I ran SCAN calculations in VASP 6.6.1 for 17 films with (110) faces, and the table collects their ionisation energy, minimum direct gap and electron affinity. Structure relaxation was done earlier with PBEsol, and I kept those structures here.

```
crystal         crystal structure                     film  ionisation energy (eV)  minimum direct gap (eV)  electron affinity (eV)
AlN(110)                rock salt                    5.7 Å                   4.795                      1.1                    3.68
NaBS2(110)                 P2_1/c                    8.5 Å                   5.319                      2.4                    2.93
SrS(110)                        –   8 Å, Sr at the surface                   4.357                      2.8                    1.60
CsBr(110)               CsCl type                    9.0 Å                   5.430                      4.6                    0.81
BaSrS2(110)                     –   8 Å, Ba at the surface                   3.704                      2.6                    1.13
CsI(110)                rock salt                    5.4 Å                   5.610                      4.5                    1.12
SnO2(110)                  rutile                   16.8 Å                   7.710                      1.1                    6.67
Zn5Te2S3(110)                   –  10 Å, Te at the surface                   4.711                      1.7                    3.20
ScAlN2(110)                P4/mmm                    8.6 Å                   3.762                      1.8                    1.96
ZnTe(110)             zinc blende                   10.7 Å                   5.317                      2.1                    3.29
Y2ScInN4(110)                P4mm                    9.5 Å                   3.601                      1.4                    2.23
Hg5Te3Se2(110)                  –  12 Å, Se at the surface                   5.192                      0.2                    4.98
GaSb(110)             zinc blende                    8.6 Å                   4.628                      1.0                    4.07
SnSe(110)               rock salt                    8.4 Å                   4.655                      0.9                    3.80
AlSb(110)             zinc blende                   17.4 Å                   5.026                      1.4                    4.24
SrCaS2(110)                     –   8 Å, Ca at the surface                   4.832                      2.9                    2.13
HgTe(110)                       –  12 Å, Te at the surface                   4.878                      0.4                    4.52
```

Of all entries, CsBr(110) has the largest minimum direct gap, at 4.6 eV, and Hg5Te3Se2(110) has the smallest, at 0.2 eV. I see a general tendency for a larger electron affinity to go with a smaller minimum direct gap. One exception is ZnTe(110): its electron affinity is larger than that of Y2ScInN4(110) (3.29 eV against 2.23 eV), yet its minimum direct gap is larger (2.1 eV against 1.4 eV).